## Crystals of space group Cm that contain nitrogen: Debye temperature and density

The table below lists the Debye temperature and density of 16 crystals of space group Cm that contain nitrogen, which we calculate with PET-MAD-S 1.6 in UPET 0.3.1.

| crystal | elastic Debye temperature (K) | density (g/cm³) |
|---|---|---|
| Ag3TeC3S2N3 | 134.9 | 3.29 |
| ScAl4GaN6 | 761.4 | 3.79 |
| AlGa4P4N | 474.2 | 4.06 |
| YAl3Ga2N6 | 624.2 | 4.59 |
| Ga5AsP3N | 427.7 | 4.74 |
| AlGa3PN3 | 582.1 | 4.88 |
| Y3ScGa2N6 | 410.3 | 4.95 |
| Al2GaSb2N | 326.1 | 5.00 |
| Ga6As3P2N | 379.6 | 5.03 |
| YGa2N3 | 434.8 | 5.54 |
| GaInAsN | 321.8 | 5.98 |
| Y2ScInN4 | 566.4 | 6.10 |
| GaIn4BN6 | 499.0 | 6.83 |
| Zr3NbMo2N6 | 646.7 | 7.75 |
| Ga2BiN3 | 374.2 | 7.87 |
| ZrHf5C3N3 | 524.9 | 12.08 |

ZrHf5C3N3 has the highest density in the table, 12.08 g/cm³, and Ag3TeC3S2N3 has the lowest, 3.29 g/cm³. Comparing the Debye temperature with the density, we see no consistent pattern in this table. The 12 crystals that contain gallium have a mean density of 5.27 g/cm³, the others a mean of 7.30 g/cm³. These results say nothing about whether each crystal can actually be synthesised. Some exist only as computed structures.